We ran PBEsol in Quantum ESPRESSO on 6 crystals of space group I4_1/amd. What came out is the band gaps you see in the table. We didn't relax the structures in this step. They'd been relaxed with PBE before. The mean atomic mass is here for reference. It's fixed by the formula, not computed.

| crystal | mean atomic mass (u) | band gap (eV) |
|---|---|---|
| Sn | 118.71 | 0.0 |
| CsReSe4 | 105.83 | 0.5 |
| CsReS4 | 74.56 | 1.1 |
| HfO2 | 70.16 | 4.5 |
| CsReO4 | 63.85 | 4.2 |
| PdO2 | 46.14 | 0.0 |

Look at CsReO4 4.2 eV, CsReS4 1.1 eV, CsReSe4 0.5 eV. One element walking down its group. The band gap keeps going down. Sort by the band gap and look at the mean atomic mass. It jumps around. No clear relation. Now group them. Crystals that contain oxygen: 3 of them, mean band gap 2.9 eV. All the others: mean band gap 0.5 eV.